### The effective electron mass, effective hole mass and minimum direct gap of crystals of three elements

I ran WC calculations in GPAW for 17 crystals of three elements, and the table collects the resulting effective electron mass, effective hole mass and minimum direct gap. The structures themselves come from an earlier relaxation with PBEsol. No calculation lies behind the mean atomic mass. The formula fixes it.

| crystal | electron mass (mₑ) | mean atomic mass (u) | hole mass (mₑ) | minimum direct gap (eV) |
|---|---|---|---|---|
| Cu2AgI3 (I-4m2) | 0.140 | 102.61 | 0.4 | 1.02 |
| Cs2PtCl6 (Fm-3m) | 0.859 | 74.84 | 3.4 | 1.98 |
| Sr4As2O (I4/mmm) | 0.250 | 73.76 | 0.3 | 1.18 |
| Mg5Te4Se (I-4) | 0.168 | 71.09 | 0.4 | 2.28 |
| CsInO2 (P6_3/mmc) | 0.285 | 69.93 | 0.8 | 2.12 |
| GaBiO3 (R3c) | 0.596 | 65.34 | 1.5 | 3.21 |
| MgTa2O6 (P4_2/mnm) | 1.660 | 53.58 | 2.0 | 2.94 |
| Mg2SeS (P4/mmm) | 0.314 | 39.91 | 0.4 | 2.26 |
| Ge2OF2 (P4_2/nmc) | 1.149 | 39.85 | 0.9 | 2.72 |
| ZrGeO4 (Pmn2_1) | 0.390 | 37.98 | 1.8 | 1.93 |
| Ga3AlN4 (P3m1) | 0.206 | 36.52 | 0.5 | 2.39 |
| Si2P2O (Cmc2_1) | 0.418 | 26.82 | 0.7 | 1.47 |
| Si7SnC8 (P3m1) | 0.386 | 25.71 | 0.6 | 2.41 |
| Si3GeO8 (C2) | 0.613 | 23.74 | 2.3 | 4.85 |
| ZnBe2N2 (P-3m1) | 0.325 | 22.28 | 0.6 | 3.57 |
| CaBe2N2 (P-3m1) | 0.641 | 17.22 | 0.6 | 2.85 |
| MgBe2N2 (P-3m1) | 0.494 | 14.07 | 0.8 | 5.07 |

The largest effective hole mass in the table belongs to Cs2PtCl6, at 3.4 mₑ, and the smallest to Sr4As2O, at 0.3 mₑ. The effective electron mass and the effective hole mass largely move in step: the larger the one, the larger the other, as a rule. The rule does not hold for CaBe2N2 compared with ZrGeO4. Its effective electron mass is larger (0.641 mₑ versus 0.390 mₑ), but its effective hole mass is smaller (0.6 mₑ versus 1.8 mₑ). A second exception involves Ge2OF2 and Si3GeO8: Ge2OF2 has the larger effective electron mass (1.149 mₑ against 0.613 mₑ), yet its effective hole mass of 0.9 mₑ is smaller than the 2.3 mₑ of Si3GeO8.